# Shear modulus, bulk modulus, density and effective hole mass of crystals of 5 elements

Here you find 7 crystals of 5 elements with their shear modulus, bulk modulus, density and effective hole mass, all calculated with LDA using CP2K.

```json
[
  {"crystal": "CsRbAgSbCl6", "structure": "F-43m", "shear modulus (GPa)": 12.8, "bulk modulus (GPa)": 37.6, "density (g/cm³)": 3.899, "hole mass (mₑ)": 0.31},
  {"crystal": "Mg2Cd2Te2SeS", "structure": "Pmm2", "shear modulus (GPa)": 15.2, "bulk modulus (GPa)": 47.1, "density (g/cm³)": 4.592, "hole mass (mₑ)": 0.27},
  {"crystal": "Al2In2SbAsP2", "structure": "Pmm2", "shear modulus (GPa)": 34.6, "bulk modulus (GPa)": 67.8, "density (g/cm³)": 4.529, "hole mass (mₑ)": 0.15},
  {"crystal": "Al3Ga3Sb2As3P", "structure": "P31m", "shear modulus (GPa)": 40.6, "bulk modulus (GPa)": 69.9, "density (g/cm³)": 4.635, "hole mass (mₑ)": 0.18},
  {"crystal": "AlGaIn4As2P4", "structure": "C222", "shear modulus (GPa)": 35.8, "bulk modulus (GPa)": 72.1, "density (g/cm³)": 4.799, "hole mass (mₑ)": 0.12},
  {"crystal": "ZnAlGaSiAs4", "structure": "I-4", "shear modulus (GPa)": 45.6, "bulk modulus (GPa)": 76.5, "density (g/cm³)": 4.716, "hole mass (mₑ)": 0.18},
  {"crystal": "ZnCuAgGeS4", "structure": "I-4", "shear modulus (GPa)": 30.0, "bulk modulus (GPa)": 85.3, "density (g/cm³)": 4.793, "hole mass (mₑ)": 0.21}
]
```

As a rule, where the shear modulus is higher, the effective hole mass is smaller. Not every pair fits. The effective hole mass of ZnAlGaSiAs4 is larger than that of AlGaIn4As2P4 (0.18 mₑ against 0.12 mₑ), although the shear modulus of ZnAlGaSiAs4 is higher (45.6 GPa against 35.8 GPa). Among the 4 crystals that contain arsenic, the effective hole mass averages 0.16 mₑ. The remaining crystals average 0.26 mₑ. The largest effective hole mass in the table belongs to CsRbAgSbCl6 (0.31 mₑ), the smallest to AlGaIn4As2P4 (0.12 mₑ).